# Values of minimum optical phonon frequency, Young's modulus, elastic constant C44 and elastic constant C12 for a set of crystals of four elements

We look at 8 crystals of four elements in this table. The columns hold the minimum optical phonon frequency, Young's modulus, elastic constant C44 and elastic constant C12. Every value was calculated with the unnamed code using r2SCAN.

| crystal | structure | min. optical phonon at Γ (cm⁻¹) | Young's modulus (GPa) | C44 (GPa) | C12 (GPa) |
|---|---|---|---|---|---|
| MgHgTeSe | P3m1 | 32.6 | 39.0 | 12 | 36.8 |
| MnGaInTe4 | I-4 | 52.3 | 40.1 | 21 | 23.2 |
| MgZnCdTe3 | P3m1 | 29.2 | 43.0 | 14 | 29.4 |
| SrMnTeO6 | P312 | 127.1 | 138.5 | 45 | 105.9 |
| HfZn2SiO6 | R3 | 66.5 | 289.9 | 113 | 180.7 |
| TiMnRhGe | F-43m | 215.0 | 298.2 | 117 | 145.2 |
| Nb3Al2WC2 | P3m1 | 77.9 | 308.7 | 154 | 97.7 |
| Sr2TiGeO6 | Fm-3m | 80.3 | 312.2 | 140 | 121.2 |

The minimum optical phonon frequency and the elastic constant C44 tend to rise together in this table. A crystal with a higher minimum optical phonon frequency will most often have a higher elastic constant C44. A few may break the pattern. Not every pair follows the trend. For SrMnTeO6 the minimum optical phonon frequency is 127.1 cm⁻¹ and the elastic constant C44 is 45 GPa. For Nb3Al2WC2 they are 77.9 cm⁻¹ and 154 GPa. So SrMnTeO6 has the higher minimum optical phonon frequency, but its elastic constant C44 is lower. For TiMnRhGe the minimum optical phonon frequency is 215.0 cm⁻¹. No crystal in the table goes above that. For MgZnCdTe3 it is 29.2 cm⁻¹, and none goes below. Split the table in two. The 3 crystals that contain manganese have a mean minimum optical phonon frequency of 131.5 cm⁻¹. The others have a mean of 57.3 cm⁻¹.